Collected below are the lattice parameter c and Fermi velocity of 14 crystals of the WC type, obtained from optB88-vdW calculations carried out with CP2K.

<table>
<tr><th>crystal</th><th>c (Å)</th><th>mean Fermi velocity (×10⁵ m/s)</th></tr>
<tr><td>VN</td><td>2.652</td><td>2.470</td></tr>
<tr><td>IrRu</td><td>4.376</td><td>5.107</td></tr>
<tr><td>RuMo</td><td>4.459</td><td>5.004</td></tr>
<tr><td>WSi</td><td>3.497</td><td>4.886</td></tr>
<tr><td>LuTe</td><td>4.005</td><td>3.642</td></tr>
<tr><td>AlCu</td><td>4.062</td><td>8.815</td></tr>
<tr><td>TiS</td><td>3.229</td><td>2.104</td></tr>
<tr><td>PtRu</td><td>4.449</td><td>3.461</td></tr>
<tr><td>WB</td><td>3.005</td><td>4.069</td></tr>
<tr><td>VS</td><td>3.088</td><td>3.323</td></tr>
<tr><td>MoN</td><td>2.867</td><td>5.983</td></tr>
<tr><td>ZrTe</td><td>3.909</td><td>2.591</td></tr>
<tr><td>MoP</td><td>3.205</td><td>5.920</td></tr>
<tr><td>NbAs</td><td>3.505</td><td>2.905</td></tr>
</table>

Across these crystals, lattice parameter c and Fermi velocity appear to vary independently of one another.